**Worked example: band gap, density and volume per atom of crystals that contain lead**

The table below lists the calculated band gap, density and volume per atom of 11 crystals that contain lead, obtained with PW91 in SIESTA 5.4.2. Unlike the other columns, the mean atomic mass comes from the chemical formula, not from the calculations.

| crystal | band gap (eV) | density (g/cm³) | volume per atom (Å³) | mean atomic mass (u) |
|---|---|---|---|---|
| BaAl2PbO6 (P4/mmm) | 0.000 | 6.984 | 11.76 | 49.45 |
| MoPbO3 (cubic perovskite) | 0.000 | 8.912 | 13.09 | 70.23 |
| La6MgPb (Cm) | 0.000 | 6.457 | 34.23 | 133.12 |
| Sc3PbC (Pm-3m) | 0.000 | 6.192 | 18.99 | 70.82 |
| Si2PbC3 (P3m1) | 0.364 | 6.256 | 13.24 | 49.90 |
| SnPbO3 (cubic perovskite) | 0.448 | 8.668 | 14.33 | 74.78 |
| Ba2TiPbO6 (Fm-3m) | 0.947 | 7.044 | 14.75 | 62.57 |
| Cs2SnPbBr3Cl3 (Pm) | 1.331 | 4.218 | 36.92 | 93.78 |
| HfPbO3 (cubic perovskite) | 2.368 | 10.036 | 14.35 | 86.74 |
| HfSnPb2O6 (R3m) | 2.793 | 9.191 | 14.59 | 80.76 |
| CsPbF3 (cubic perovskite) | 2.958 | 5.623 | 23.46 | 79.42 |

The volume per atom ranges from 11.76 Å³ for BaAl2PbO6 up to 36.92 Å³ for Cs2SnPbBr3Cl3. If the rows are compared pairwise, the one with the larger volume per atom usually also has the higher mean atomic mass. Against the tendency, Sc3PbC combines a larger volume per atom than HfPbO3 (18.99 Å³ against 14.35 Å³) with a mean atomic mass that is lower (70.82 u against 86.74 u). Averaged over the 6 crystals that contain oxygen, the volume per atom comes to 13.81 Å³, compared with 25.37 Å³ for the rest.

Compared with measurement, PW91 usually gives slightly larger volumes and therefore slightly lower densities. As for making these crystals, the calculations leave the question open. Some of them exist only on paper.